Crystals of four elements: calculated maximum atomic spin moment and density of states near the Fermi level

The table below lists the maximum atomic spin moment and density of states near the Fermi level of 19 crystals of four elements. All values were calculated with PW91 in FLEUR. We did not relax the structures again. They had already been relaxed with PBEsol.

| crystal | max. spin moment of an atom (μB) | DOS within 0.2 eV of the Fermi level (states/eV per atom) |
|---|---|---|
| FeCoNi5Pd (P4/mmm) | 2.963 | 1.31 |
| AlCoNiCu (I-4m2) | 0.706 | 1.19 |
| SrFePbBi (I4/mmm) | 2.578 | 1.04 |
| AlCoNiRh (I-4m2) | 1.246 | 1.01 |
| SrMnPbBi (I4/mmm) | 3.785 | 0.88 |
| Fe2Ni2PdPt3 (Pmmm) | 3.139 | 0.85 |
| ZnCo3NiCu3 (P-6m2) | 1.526 | 0.81 |
| MnFe2CoNi4 (Pmmm) | 3.144 | 0.81 |
| TiVCN (P3m1) | 0.238 | 0.80 |
| Zr2FeBiTe2 (P-4m2) | 2.459 | 0.77 |
| TiFe2BiO6 (R3) | 3.481 | 0.73 |
| Fe2CoCu3Pt2 (Pmm2) | 2.934 | 0.70 |
| Fe2CoNi2Pt3 (Pmmm) | 3.009 | 0.62 |
| Mn2GaNiN (P4/mmm) | 1.550 | 0.56 |
| ZrTi2VN4 (P2/m) | 0.927 | 0.42 |
| CaTiCd4Sb4 (P2/m) | 1.391 | 0.41 |
| La2AlRuO6 (Fm-3m) | 0.580 | 0.37 |
| LaCrAsO (P4/nmm) | 2.097 | 0.35 |
| LuScMn2O6 (P-3m1) | 3.231 | 0.13 |

The maximum atomic spin moment is largest for SrMnPbBi (3.785 μB) and smallest for TiVCN (0.238 μB). For these crystals, the maximum atomic spin moment and the density of states near the Fermi level appear to vary independently of each other. Averaged over the 3 crystals that contain aluminium, the maximum atomic spin moment is 0.844 μB. For the others, the mean is 2.403 μB. FeCoNi5Pd and Fe2CoNi2Pt3 have nearly the same maximum atomic spin moment (2.963 μB and 3.009 μB), but their density of states near the Fermi level differs clearly: 1.31 states/eV per atom for FeCoNi5Pd and 0.62 states/eV per atom for Fe2CoNi2Pt3.